Listed: formation energy and volume per atom of 14 crystals of space group I-42m that contain copper. All values were calculated with PBE in VASP 6.6.1.

| crystal | formation energy (eV/atom) | volume per atom (Å³) |
|---|---|---|
| MnCu2SnO4 | -0.913 | 13.52 |
| ScZn2CuSe4 | -0.826 | 24.26 |
| La4Cu2AgHgSb8 | -0.696 | 26.39 |
| La4NiCu2Bi8 | -0.587 | 28.44 |
| CsRbHf2Cu2N4 | -0.574 | 19.42 |
| Cu2ZnSnS4 | -0.456 | 20.44 |
| MnCu2SnS4 | -0.411 | 20.68 |
| FeCu2SnS4 | -0.337 | 20.09 |
| MnCu2SnSe4 | -0.330 | 24.24 |
| CoCu2SnS4 | -0.315 | 19.73 |
| Cu3AsSe4 | -0.155 | 22.24 |
| MnCu2SnTe4 | -0.144 | 29.85 |
| Zn8Fe3Cu2 | 0.024 | 13.50 |
| Fe2CuSb | 0.221 | 15.12 |

Of all entries, the formation energy is highest for Fe2CuSb, at 0.221 eV/atom, and lowest for MnCu2SnO4, at -0.913 eV/atom. The volume per atom is of no clear help in judging the formation energy for these crystals. Split by whether they contain iron, the crystals give mean formation energies of -0.031 eV/atom (3 crystals) and -0.492 eV/atom (the rest). ScZn2CuSe4 and MnCu2SnSe4 have nearly the same volume per atom (24.26 Å³ and 24.24 Å³) but clearly different formation energies (-0.826 eV/atom and -0.330 eV/atom). MnCu2SnO4 -0.913 eV/atom, MnCu2SnS4 -0.411 eV/atom, MnCu2SnSe4 -0.330 eV/atom, MnCu2SnTe4 -0.144 eV/atom: one element moves down its group of the periodic table, and the formation energy increases each time.